**Crystals that contain tungsten, with minimum direct gap and effective electron mass**

The table lists minimum direct gap and effective electron mass for 7 crystals that contain tungsten. All values were calculated with LDA in GPAW. Prior to these calculations, all structures had been relaxed with PBE.

```
crystal	minimum direct gap (eV)	electron mass (mₑ)
WSiGeS6 (P2)	0.302	0.61
WSBr (F-43m)	0.788	0.70
InAgW2O8 (I-4)	0.726	0.74
Li2WGeO6 (R-3)	2.976	0.83
WGeO5 (I4mm)	1.834	1.05
KLaMgWO6 (F-43m)	2.527	1.11
Sr2MgWO6 (I4/m)	2.885	1.16
```

Li2WGeO6 has the largest minimum direct gap in the table, at 2.976 eV. WSiGeS6 has the smallest, at 0.302 eV. A tendency is seen: as the effective electron mass rises, the minimum direct gap mostly rises with it. Against this trend, the minimum direct gap of KLaMgWO6 (2.527 eV) is smaller than that of Li2WGeO6 (2.976 eV), even though the effective electron mass of KLaMgWO6 (1.11 mₑ) is larger than that of Li2WGeO6 (0.83 mₑ).